**Ionisation energy, electron affinity and minimum direct gap of films with (100) faces, calculated values**

Calculated values of the ionisation energy, electron affinity and minimum direct gap are reported here for 9 films with (100) faces. All calculations used vdW-DF-C09 as implemented in SIESTA. The structures used here are those obtained from an earlier relaxation with PBEsol.

| crystal | crystal structure | film | ionisation energy (eV) | electron affinity (eV) | minimum direct gap (eV) |
|---|---|---|---|---|---|
| MgSiO3(100) | – | 12 Å, O at the surface | 7.821 | 3.3 | 4.68 |
| SrHfO3(100) | I4/mcm | 11.4 Å | 5.919 | 1.9 | 4.03 |
| SiGeO4(100) | P-42_1m | 4.3 Å | 8.644 | 5.6 | 3.11 |
| YNbO4(100) | P2_1 | 5.1 Å | 6.660 | 4.0 | 2.82 |
| RbLiSe(100) | P4/nmm | 16.0 Å | 3.782 | 1.5 | 2.31 |
| CuAgS(100) | Cmcm | 7.8 Å | 5.590 | 4.0 | 1.70 |
| Ga3AsP2(100) | I-4m2 | 7.8 Å | 5.095 | 4.0 | 1.54 |
| Al2Ga2P3Cl3(100) | C2 | 20.5 Å | 5.501 | 4.3 | 1.35 |
| Sc4AlN5(100) | I4/m | 13.9 Å | 3.497 | 3.1 | 0.72 |

In general, the ionisation energy is higher where the minimum direct gap is larger, although the trend is not strict. The tendency does not hold for RbLiSe(100) and Al2Ga2P3Cl3(100). Although RbLiSe(100) has a larger minimum direct gap (2.31 eV, against 1.35 eV for Al2Ga2P3Cl3(100)), its ionisation energy of 3.782 eV is lower than the 5.501 eV of Al2Ga2P3Cl3(100). In terms of minimum direct gap, MgSiO3(100) (4.68 eV) and Sc4AlN5(100) (0.72 eV) mark the two ends of the range. For the 4 crystals that contain oxygen, the minimum direct gap averages 3.66 eV. The remaining crystals average 1.52 eV.